This table contains calculated elastic constant C33, heat capacity at 300 K, elastic constant C12 and Debye temperature for 6 crystals of space group R-3m that contain carbon. Method: PET-OMAD-S. Code: UPET.

```
crystal,C33 (GPa),isobaric heat capacity at 300 K (J/(K·mol of atoms)),C12 (GPa),elastic Debye temperature (K)
TaNbC2,424,18.9,178.0,533.49
HfTaC2,446,18.7,141.4,513.32
TiTaC2,432,18.1,139.9,608.89
CdCN2,247,17.9,58.3,301.64
CaCN2,204,17.3,37.2,363.91
Al4C3,356,16.9,132.0,871.10
```

No crystal in the table exceeds TaNbC2 in elastic constant C12 (178.0 GPa), and none falls below CaCN2 (37.2 GPa). Crystals with a higher elastic constant C12 tend to have a higher elastic constant C33. The trend does not hold for TaNbC2 relative to HfTaC2: elastic constant C12 178.0 GPa against 141.4 GPa, elastic constant C33 424 GPa against 446 GPa. The crystal with the higher elastic constant C12 thus has the lower elastic constant C33. Mean elastic constant C12: 153.1 GPa for the 3 crystals that contain tantalum, 75.8 GPa for the rest.